Crystals of four elements: calculated band gap, effective electron mass and effective hole mass

This table collects calculated band gap, effective electron mass and effective hole mass for 6 crystals of four elements, obtained with revPBE in SIESTA 5.4.2. Before these calculations, all structures had been relaxed with PBEsol. The mean atomic mass requires no calculation beyond the formula itself.

| crystal | structure | band gap (eV) | mean atomic mass (u) | electron mass (mₑ) | hole mass (mₑ) |
|---|---|---|---|---|---|
| ZrSi4GeN8 | Pm | 2.55 | 27.7 | 0.8 | 1.29 |
| SrLi2Nb2O7 | I4/mmm | 1.55 | 33.3 | 0.4 | 1.65 |
| Li2TaNbO6 | R-3 | 2.81 | 38.4 | 0.6 | 1.74 |
| Sr3HfSnO7 | I4mm | 3.07 | 56.0 | 0.5 | 1.39 |
| Ba2TiPbO6 | P4/mmm | 0.63 | 62.6 | 0.3 | 1.26 |
| Cs2Pb2I3Br3 | Pmm2 | 1.49 | 130.1 | 0.4 | 0.15 |

Crystals with a larger effective electron mass mostly have a larger band gap as well, though not without exception. ZrSi4GeN8 has a larger effective electron mass than Sr3HfSnO7 (0.8 mₑ against 0.5 mₑ), yet its band gap is smaller: 2.55 eV against 3.07 eV. Band gaps from revPBE are usually lower than the measured ones.